### Calculated band gap, mean nearest-neighbour distance, ionisation energy and electron affinity of films that contain rubidium

This table shows the band gap, mean nearest-neighbour distance, ionisation energy and electron affinity of 17 films that contain rubidium. None of the values is measured: all were calculated in VASP with PBE.

| crystal | crystal structure | film | band gap (eV) | mean nearest-neighbour distance (Å) | ionisation energy (eV) | electron affinity (eV) |
|---|---|---|---|---|---|---|
| CsRbSnBr6(110) | F-43m | 7.9 Å | 1.714 | 2.874 | 6.627 | 4.913 |
| CsRbPtCl6(110) | F-43m | 3.7 Å | 2.285 | 2.589 | 6.614 | 4.329 |
| RbLaCl4(11-20) | R-3m | 10.2 Å | 3.923 | 2.878 | 6.852 | 2.929 |
| Cs3RbNa2Au6Se6(010) | – | 11 Å, Na at the surface | 1.414 | 2.758 | 4.245 | 2.831 |
| Cs3RbK2Au6Se6(010) | – | 11 Å, K at the surface | 1.499 | 2.800 | 4.090 | 2.591 |
| RbKLa2Te4(010) | C2/m | 4.7 Å | 2.367 | 3.205 | 4.943 | 2.577 |
| CsRbAu2Se2(010) | Amm2 | 7.2 Å | 1.684 | 2.807 | 4.254 | 2.570 |
| Rb3Bi(0001) | P6_3/mmc | 5.8 Å | 0.146 | 3.872 | 2.167 | 2.021 |
| RbBr(110) | rock salt | 7.4 Å | 3.471 | 3.445 | 5.288 | 1.816 |
| RbAlO2(010) | Pna2_1 | 8.0 Å | 2.759 | 2.006 | 4.551 | 1.793 |
| CsRbICl(11-20) | R3m | 10.2 Å | 3.518 | 3.378 | 5.151 | 1.633 |
| Rb2KI3(001) | – | 11 Å, Rb at the surface | 3.909 | 3.594 | 5.483 | 1.574 |
| Rb2BrCl(110) | P4/mmm | 5.8 Å | 3.881 | 3.402 | 5.420 | 1.540 |
| Cs2RbBr3(001) | – | 10 Å, Cs at the surface | 4.210 | 3.422 | 5.362 | 1.152 |
| RbLaO2(11-20) | R-3m | 7.5 Å | 2.074 | 2.411 | 3.223 | 1.149 |
| RbF(001) | rock salt | 17.2 Å | 4.866 | 2.844 | 5.672 | 0.806 |
| Rb2K3F5(001) | – | 14 Å, Rb at the surface | 4.710 | 2.708 | 5.405 | 0.696 |

The mean nearest-neighbour distance and the band gap seem to vary independently of each other in this table.